Minimum direct gaps of crystals that contain gold

PBEsol calculations performed in FLEUR MaX-R8.1 provide the minimum direct gaps of the 10 crystals that contain gold collected here. Prior to these calculations, all structures were relaxed with PBE. Unlike the other columns, the mean atomic mass is determined by the formula alone and was not calculated.

```
crystal     structure  mean atomic mass (u)  minimum direct gap (eV)
CuAuI2           P3m1                 128.6                      0.2
CuAuCl2          P3m1                  82.9                      0.2
Rb3K3Au2O2      P-4m2                  80.0                      0.2
KZrAuS3          Cmcm                  70.6                      0.6
LiAuO            Fddd                  73.3                      0.7
CuAuCl2        P4/mmm                  82.9                      0.9
LiAuO          I4/mmm                  73.3                      1.5
AlAuO2           R-3m                  64.0                      1.9
Li7AuO4          R-3m                  25.8                      2.7
KLi2AuO2         I4mm                  47.0                      3.1
```

The 4 crystals that contain lithium have a mean minimum direct gap of 2.0 eV, compared with 0.7 eV for the others. Mean atomic mass and minimum direct gap are negatively correlated in this set: crystals whose mean atomic mass is higher mostly have a smaller minimum direct gap. The trend does not hold for CuAuCl2 (P4/mmm) and KZrAuS3. Although the mean atomic mass of CuAuCl2 (P4/mmm), 82.9 u, is higher than that of KZrAuS3, 70.6 u, the minimum direct gap of CuAuCl2 (P4/mmm) (0.9 eV) is larger than that of KZrAuS3 (0.6 eV).